**Crystals of space group Imm2 and their calculated volume per atom, formation energy and minimum direct gap**

For 10 crystals of space group Imm2, the volume per atom, formation energy and minimum direct gap were obtained from PBEsol calculations in VASP and are collected in the following table.

```
crystal    volume per atom (Å³)  formation energy (eV/atom)  minimum direct gap (eV)
Al2InAs2P                  23.7                       -0.37                      1.3
Mg2Zn3Te5                  30.1                       -0.55                      1.5
ZrHfTiO6                   10.2                       -3.33                      1.8
NbVIr2O8                   10.7                       -1.77                      0.3
Be2HgSeS2                  18.0                       -0.68                      1.1
Hf3Sn3N8                   13.2                       -0.81                      1.1
ScAl2InO6                   9.7                       -2.82                      2.4
BaSrPdO3                   16.1                       -2.09                      0.6
MgHfAl2O6                   9.5                       -3.12                      3.9
Cd2PbSe3                   31.4                       -0.45                      1.6
```

Among the crystals considered, Cd2PbSe3 has the largest volume per atom, at 31.4 Å³, while the smallest volume per atom, 9.5 Å³, is obtained for MgHfAl2O6. In most cases, the formation energy is higher where the volume per atom is larger.

A deviation is observed for Mg2Zn3Te5 compared with Al2InAs2P. Its volume per atom is larger (30.1 Å³ against 23.7 Å³), but its formation energy (-0.55 eV/atom) is lower than that of Al2InAs2P (-0.37 eV/atom). For the 5 crystals that contain oxygen, the volume per atom averages 11.2 Å³, against 23.3 Å³ for all other entries.